# Computed densities of states near the Fermi level of crystals of space group P4/mmm

The following table collects the calculated densities of states near the Fermi level of 18 crystals of space group P4/mmm. The calculations were carried out in the unnamed plane-wave code at the r2SCAN level. The crystal structures had previously been relaxed with PBE. Mean atomic masses are included for reference. They are fixed by the formula and are not calculated quantities.

```
crystal    DOS within 0.2 eV of the Fermi level (states/eV per atom)  mean atomic mass (u)
MnCoNi6                                                        0.872                  58.3
Fe3Co2Ni                                                       0.807                  57.3
KGdIr2S6                                                       0.768                  77.3
WMoSe6                                                         0.732                  94.2
Zn2Fe6BN                                                       0.667                  49.1
Ti3Pd5                                                         0.645                  84.5
CsLiCoF4                                                       0.642                  39.3
Pt5PbSb                                                        0.618                 186.3
WMoS6                                                          0.616                  59.0
Mn3Co2Ni                                                       0.586                  56.9
Fe7NiN2                                                        0.562                  47.8
ZrTi2PbO6                                                      0.542                  49.0
TlPt5Pb                                                        0.415                 198.1
Mg6Zn2BN                                                       0.396                  30.1
MnAl2Ag                                                        0.361                  54.2
ZnAgPt2                                                        0.317                 140.9
Ba2MoPbO6                                                      0.270                  67.4
La2AlFeO6                                                      0.098                  45.7
```

Of all crystals listed, MnCoNi6 has the highest density of states near the Fermi level (0.872 states/eV per atom) and La2AlFeO6 the lowest (0.098 states/eV per atom). A relation between the density of states near the Fermi level and the mean atomic mass is not apparent from these data. Although the density of states near the Fermi level of Pt5PbSb (0.618 states/eV per atom) is close to that of WMoS6 (0.616 states/eV per atom), their mean atomic mass differs markedly: 186.3 u against 59.0 u. Averaged over the 3 crystals that contain oxygen, the density of states near the Fermi level is 0.303 states/eV per atom, compared with 0.600 states/eV per atom for the others.

Calculations of this kind do not establish whether all of these crystals can be made. Some of them exist only on paper.